Given below are formation energy, maximum atomic spin moment and band gap on the k-point mesh of 7 crystals that contain calcium, as calculated with PBE+U using VASP. Zero stands for any gap under 0.1 eV.

```json
[
  {"crystal": "CaFe2Si2O8", "structure": "P-3c1", "formation energy (eV/atom)": -2.71, "max. spin moment of an atom (μB)": 4.3, "gap on the k-point mesh (eV)": 3.1},
  {"crystal": "CaZrV2O8", "structure": "I-4m2", "formation energy (eV/atom)": -3.00, "max. spin moment of an atom (μB)": 0.0, "gap on the k-point mesh (eV)": 2.5},
  {"crystal": "Ca3Co2Si4O14", "structure": "Cm", "formation energy (eV/atom)": -2.91, "max. spin moment of an atom (μB)": 3.1, "gap on the k-point mesh (eV)": 1.6},
  {"crystal": "Ca5V2BiO10", "structure": "P1", "formation energy (eV/atom)": -2.86, "max. spin moment of an atom (μB)": 1.8, "gap on the k-point mesh (eV)": 1.0},
  {"crystal": "Ca2MnP2O9", "structure": "C2/c", "formation energy (eV/atom)": -2.88, "max. spin moment of an atom (μB)": 3.1, "gap on the k-point mesh (eV)": 0.5},
  {"crystal": "Sr2Ca2Fe9O17", "structure": "C2", "formation energy (eV/atom)": -2.12, "max. spin moment of an atom (μB)": 4.3, "gap on the k-point mesh (eV)": 0.1},
  {"crystal": "Ca2Al2FeO6", "structure": "P1", "formation energy (eV/atom)": -2.88, "max. spin moment of an atom (μB)": 3.6, "gap on the k-point mesh (eV)": 0.0}
]
```

- A tendency is seen: as the formation energy rises, the maximum atomic spin moment mostly rises with it.
- Against this trend, the maximum atomic spin moment of Ca5V2BiO10 (1.8 μB) is smaller than that of Ca3Co2Si4O14 (3.1 μB), even though the formation energy of Ca5V2BiO10 (-2.86 eV/atom) is higher than that of Ca3Co2Si4O14 (-2.91 eV/atom).
- At -2.12 eV/atom, the formation energy of Sr2Ca2Fe9O17 is the highest in the table. The lowest is that of CaZrV2O8, at -3.00 eV/atom.